## Mean nearest-neighbour distance, Young's modulus, density and formation energy in crystals of three elements from calculations

This table lists the mean nearest-neighbour distance, Young's modulus, density and formation energy of 11 crystals of three elements. The values were calculated with PET-OMat-S in UPET 0.3.1.

| crystal | structure | mean nearest-neighbour distance (Å) | Young's modulus (GPa) | density (g/cm³) | formation energy (eV/atom) |
|---|---|---|---|---|---|
| Ta2VN3 | Pmn2_1 | 2.16 | 540 | 12.294 | −1.1913 |
| ZnBeS2 | P6_3mc | 2.18 | 113 | 3.323 | −0.8909 |
| Si5Ge5C2 | P3m1 | 2.19 | 121 | 3.977 | 0.3866 |
| ZrTa6C7 | R-3m | 2.24 | 453 | 13.067 | −0.6947 |
| FeNiSi | Cmcm | 2.37 | 169 | 7.154 | −0.2919 |
| Ti3CoSi4 | Pm | 2.44 | 184 | 4.646 | −0.5676 |
| Zr2TaSi2 | P4/mbm | 2.59 | 237 | 7.862 | −0.8419 |
| Ni2AuPd | I-4m2 | 2.66 | 91 | 12.673 | 0.0478 |
| In5Fe6Pb | Immm | 2.68 | 92 | 8.353 | 0.1412 |
| ZrBrCl | P4/nmm | 2.85 | 91 | 4.772 | −1.0858 |
| InAu6Bi5 | R32 | 2.90 | 31 | 12.531 | −0.0739 |

The highest Young's modulus in the table belongs to Ta2VN3 (540 GPa). The lowest Young's modulus belongs to InAu6Bi5 (31 GPa). In most cases, a higher Young's modulus goes with a smaller mean nearest-neighbour distance. The trend does not hold for Zr2TaSi2 and ZnBeS2. Zr2TaSi2 has a Young's modulus of 237 GPa, while ZnBeS2 has 113 GPa. However, Zr2TaSi2 has a mean nearest-neighbour distance of 2.59 Å, which is larger than the 2.18 Å of ZnBeS2. Of the crystals in the table, 3 contain tantalum. Their mean Young's modulus is 410 GPa. The mean Young's modulus of all others is 112 GPa.